The table below lists the band gap and formation energy of 12 crystals of space group Pnma, as calculated with r2SCAN+D3(BJ) in VASP. Mean atomic masses were derived from the formulas and are not outputs of the calculations.

| crystal | band gap (eV) | formation energy (eV/atom) | mean atomic mass (u) |
|---|---|---|---|
| Te2C | 0.88 | 1.1156 | 89.1 |
| ReTe2 | 0.00 | 0.0008 | 147.1 |
| Sb2Te3 | 0.62 | -0.0987 | 125.3 |
| AsSI | 1.56 | -0.3256 | 78.0 |
| Sb2S3 | 1.47 | -0.3763 | 67.9 |
| TaTe2 | 0.00 | -0.4008 | 145.4 |
| HgO | 1.37 | -0.4068 | 108.3 |
| SbSI | 1.90 | -0.5312 | 93.6 |
| BiSI | 2.13 | -0.6488 | 122.6 |
| In2SeS | 1.09 | -0.7018 | 85.2 |
| CO2 | 7.26 | -1.3502 | 14.7 |
| MgGeO3 | 3.99 | -2.3638 | 29.0 |

The band gaps roughly run against the formation energies, with the smaller band gaps found mostly among the crystals of higher formation energy. Compare AsSI and In2SeS: the formation energy is higher for AsSI (-0.3256 eV/atom against -0.7018 eV/atom), whereas the band gap of AsSI is larger (1.56 eV against 1.09 eV). This does not follow the tendency. Separating the 3 crystals that contain oxygen from the others gives mean formation energies of -1.3736 eV/atom and -0.2185 eV/atom, respectively.